## Calculated volume per atom, maximum zone-centre phonon frequency without LO shift, Young's modulus and elastic constant C13 for crystals of space group R-3m that contain nitrogen

The table lists volume per atom, maximum zone-centre phonon frequency without LO shift, Young's modulus and elastic constant C13 for 15 crystals of space group R-3m that contain nitrogen, all calculated with PET-OMat-S in UPET.

```
crystal    volume per atom (Å³)  max. phonon at Γ, no LO shift (cm⁻¹)  Young's modulus (GPa)  C13 (GPa)
VGeN2                      10.3                                   456                  245.6         39
In2SN                      17.5                                   206                  109.3         56
Sn2PN                      17.9                                   239                  107.6         61
SrZrN2                     14.7                                   573                  249.5         63
TiPbN2                     13.3                                   506                  204.7         75
In2CN                      13.6                                   476                  187.2         77
Y2Sc2InN5                  13.1                                   584                  268.2         79
Y2ScAlN4                   12.3                                   624                  246.3         81
Y2ScInN4                   13.5                                   576                  242.0         83
Al2PN                      12.0                                   473                  143.7        110
Hf5SiN8                    12.5                                   818                  233.9        125
ZrNb4N5                    11.3                                   509                  231.9        232
Nb3V2N5                    10.2                                   540                  270.4        238
Nb6MoN7                    10.9                                   524                  162.2        248
TaNb4N5                    11.0                                   520                  199.7        252
```

- The maximum zone-centre phonon frequency without LO shift ranged from 206 cm⁻¹ for In2SN to 818 cm⁻¹ for Hf5SiN8.
- In most pairs of crystals, the one with the higher Young's modulus also had the higher maximum zone-centre phonon frequency without LO shift.
- Against this tendency, VGeN2 had a higher Young's modulus than Nb6MoN7 (245.6 GPa and 162.2 GPa) but a lower maximum zone-centre phonon frequency without LO shift (456 cm⁻¹ and 524 cm⁻¹).
- A similar Young's modulus (233.9 GPa for Hf5SiN8, 231.9 GPa for ZrNb4N5) did not mean a similar maximum zone-centre phonon frequency without LO shift, which came out as 818 cm⁻¹ and 509 cm⁻¹.